This table brings together 18 crystals of space group R3m and their mean nearest-neighbour distance and density. The numbers come from Stillinger-Weber calculations run in LAMMPS. The mean atomic mass is included for reference and follows from the formula alone.

```
crystal,mean nearest-neighbour distance (Å),mean atomic mass (u),density (g/cm³)
Zn4SeS3,2.3565,55,4.399
Zn4CdSe2S3,2.3984,63,4.744
Zn3CdSe3S,2.4307,72,5.158
Zn2Cd5S7,2.4388,66,4.681
Zn3Cd2Se5,2.4825,82,5.505
ZnCd3TeS3,2.4893,78,5.070
Zn2Cd5Se6S,2.5247,86,5.522
Cd5SeS4,2.5326,77,5.032
ZnCdTeSe,2.5469,96,5.684
Hg5Se2S3,2.5592,126,7.947
CdHg4Se5,2.6295,131,7.752
Zn2Cd2Te3Se,2.6406,102,5.746
Hg5Te2Se2S,2.6479,145,8.137
Zn4HgTe5,2.6523,110,6.219
Cd4HgTe3Se2,2.6934,119,6.308
Hg5Te3Se2,2.6982,154,8.165
CdHg4Te5,2.7978,155,7.639
Cd3Hg2Te5,2.8009,138,6.748
```

A larger mean nearest-neighbour distance mostly goes with a higher mean atomic mass here, although the trend is not strict. Zn4HgTe5 goes against this: its mean nearest-neighbour distance is larger than that of CdHg4Se5 (2.6523 Å against 2.6295 Å), yet its mean atomic mass is lower (110 u against 131 u). No crystal here goes above the mean nearest-neighbour distance of Cd3Hg2Te5, which is 2.8009 Å, or below that of Zn4SeS3, which is 2.3565 Å. Zn2Cd2Te3Se and Hg5Te2Se2S are almost twins in mean nearest-neighbour distance (2.6406 Å and 2.6479 Å) but not in mean atomic mass, where they reach 102 u and 145 u.